Calculated minimum optical phonon frequency and c-axis phonon-limited resistivity at 300 K of crystals of space group I4/mmm that contain tungsten

Here we collect calculated minimum optical phonon frequency and c-axis phonon-limited resistivity at 300 K for 11 crystals of space group I4/mmm that contain tungsten. The calculations used PBEsol and were run in the unnamed plane-wave code.

```
crystal  min. optical phonon at Γ (cm⁻¹)  c-axis phonon-limited resistivity at 300 K (μΩ cm)
Nb2W3                                105                                                   6
TaW2                                 162                                                   4
NbW2                                 158                                                   4
V2W                                  210                                                  16
W2Mo                                 150                                                   6
TaW5Mo2                              124                                                   4
WSi2                                 262                                                   8
TiW2                                 157                                                  22
Ti2TaW5                              125                                                  11
TaNb2W5                              142                                                   4
WMo2                                 162                                                   6
```

Of all the crystals listed, WSi2 has the highest minimum optical phonon frequency, at 262 cm⁻¹. The lowest value belongs to Nb2W3, at 105 cm⁻¹. Sorting the table by c-axis phonon-limited resistivity at 300 K does not bring the minimum optical phonon frequency into any recognizable order.